This table collects calculated lattice parameter a and elastic constant C11 for 18 crystals with the antifluorite structure. All values come from SevenNet-0 calculations carried out in SevenNet.

| crystal | a (Å) | C11 (GPa) |
|---|---|---|
| Al2Ni | 5.63 | 189.34 |
| Rb2O | 6.86 | 57.67 |
| Mg2Pb | 6.92 | 46.72 |
| Mg2Sb | 6.88 | 48.31 |
| Mg2Ge | 6.42 | 76.40 |
| K2O | 6.47 | 72.41 |
| Hf2Co | 6.19 | 197.58 |
| In2Au | 6.69 | 59.67 |
| Cu2Ge | 5.67 | 108.14 |
| Be2Ge | 5.44 | 108.01 |
| Ga2Au | 6.21 | 69.60 |
| Co2P | 5.17 | 281.09 |
| Mg2Si | 6.36 | 80.35 |
| Al2Pt | 5.95 | 150.28 |
| Al2Cu | 5.77 | 146.45 |
| Al2Au | 6.06 | 125.70 |
| Fe2Ni | 5.43 | 137.80 |
| Mg2Sn | 6.82 | 53.38 |

- The lattice parameter a ranges from 5.17 Å for Co2P to 6.92 Å for Mg2Pb.
- There is a general tendency for the lattice parameter a to be smaller in crystals with a higher elastic constant C11.
- Compared with Be2Ge, Hf2Co has the higher elastic constant C11 (197.58 GPa against 108.01 GPa) and yet the larger lattice parameter a (6.19 Å against 5.44 Å).
- Descending a group in one element gives the series Al2Au 6.06 Å, Ga2Au 6.21 Å, In2Au 6.69 Å, and the lattice parameter a rises at every step.